**Calculated values: defect formation energy and density of states near the Fermi level of point defects in crystals that contain silicon**

This table gives calculated defect formation energy and density of states near the Fermi level for 9 point defects in crystals that contain silicon. The calculations used PBE and were run in GPAW.

```json
[
  {"crystal": "NbPd2MoSi2", "crystal structure": "Pmn2_1", "defect": "Si vacancy (next to 2 Mo, 3 Nb and 4 Pd), cell of 23 atoms", "defect formation energy (eV)": 2.4, "DOS within 0.4 eV of the Fermi level (states/eV per atom)": 0.587},
  {"crystal": "TaSiC2", "crystal structure": "P3m1", "defect": "Si vacancy, cell of 35 atoms", "defect formation energy (eV)": 3.1, "DOS within 0.4 eV of the Fermi level (states/eV per atom)": 0.332},
  {"crystal": "La2FeRuSi2", "crystal structure": "P-4m2", "defect": "La vacancy, cell of 23 atoms", "defect formation energy (eV)": 2.9, "DOS within 0.4 eV of the Fermi level (states/eV per atom)": 0.815},
  {"crystal": "Pd6Si2Ge", "crystal structure": "P-6", "defect": "Si vacancy (site 1 of 2), cell of 26 atoms", "defect formation energy (eV)": 2.5, "DOS within 0.4 eV of the Fermi level (states/eV per atom)": 0.351},
  {"crystal": "W3MoSi8", "crystal structure": "Pmmm", "defect": "W vacancy (site 1 of 2), cell of 23 atoms", "defect formation energy (eV)": 3.2, "DOS within 0.4 eV of the Fermi level (states/eV per atom)": 0.161},
  {"crystal": "Co3NiSi8", "crystal structure": "Cmmm", "defect": "Si-on-Co antisite (site 2 of 2), cell of 24 atoms", "defect formation energy (eV)": 2.9, "DOS within 0.4 eV of the Fermi level (states/eV per atom)": 0.244},
  {"crystal": "Si3Ge5Sn2", "crystal structure": "R3m", "defect": "Si vacancy (next to 4 Ge), cell of 29 atoms", "defect formation energy (eV)": 2.1, "DOS within 0.4 eV of the Fermi level (states/eV per atom)": 0.238},
  {"crystal": "SiGe4Sn3", "crystal structure": "P3m1", "defect": "Sn vacancy (site 3 of 3), cell of 31 atoms", "defect formation energy (eV)": 2.3, "DOS within 0.4 eV of the Fermi level (states/eV per atom)": 0.269},
  {"crystal": "SiGeSn2", "crystal structure": "R3m", "defect": "O interstitial, cell of 29 atoms", "defect formation energy (eV)": -2.8, "DOS within 0.4 eV of the Fermi level (states/eV per atom)": 0.189}
]
```

Of the crystals listed, the W vacancy in W3MoSi8 has the highest defect formation energy, at 3.2 eV, and the O interstitial in SiGeSn2 has the lowest, at -2.8 eV. No clear relation between the density of states near the Fermi level and the defect formation energy is apparent in this table.